### Computed minimum direct gaps for crystals of space group P3m1

The table holds 16 crystals of space group P3m1. It lists their minimum direct gaps. VASP was used to compute these with B3LYP. Before these calculations, the structures had been relaxed with PBE. Unlike the other values, the mean atomic mass is not computed. It comes from the formula alone.

| crystal | minimum direct gap (eV) | mean atomic mass (u) |
|---|---|---|
| GaIn5N6 | 1.135 | 60.7 |
| Al8Sb3As3P2 | 1.291 | 54.2 |
| CdHgS2 | 1.409 | 94.3 |
| Sc2GaInN4 | 2.752 | 41.3 |
| LaScO3 | 5.545 | 46.4 |
| GaInBN3 | 2.253 | 39.6 |
| Al2GaSb2As | 1.384 | 73.7 |
| Sc2AlInN4 | 3.137 | 36.0 |
| AlGaBN3 | 4.984 | 24.9 |
| MgCdSeS | 2.603 | 61.9 |
| ScGaBN3 | 3.959 | 27.9 |
| In8Sb3As3P2 | 0.351 | 98.2 |
| LuScO3 | 6.043 | 53.6 |
| Ga8Sb3As3P2 | 0.383 | 75.6 |
| Hg4SeS3 | 0.435 | 122.2 |
| MgCdS2 | 3.311 | 50.2 |

The largest minimum direct gap belongs to LuScO3, with 6.043 eV. The smallest belongs to In8Sb3As3P2, with 0.351 eV. Crystals with a higher mean atomic mass mostly have a smaller minimum direct gap. This is a tendency, not a strict rule. An exception: LuScO3 has a mean atomic mass of 53.6 u, above the 36.0 u of Sc2AlInN4. Its minimum direct gap, 6.043 eV, is larger than the 3.137 eV of Sc2AlInN4. The mean atomic mass hardly differs between Al8Sb3As3P2 and LuScO3. It is 54.2 u and 53.6 u. The minimum direct gap is clearly different, at 1.291 eV and 6.043 eV. The 5 crystals that contain scandium have a mean minimum direct gap of 4.287 eV. The remaining crystals average 1.776 eV. The series Al8Sb3As3P2 1.291 eV, Ga8Sb3As3P2 0.383 eV, In8Sb3As3P2 0.351 eV replaces one element by the next in its group. Each step lowers the minimum direct gap.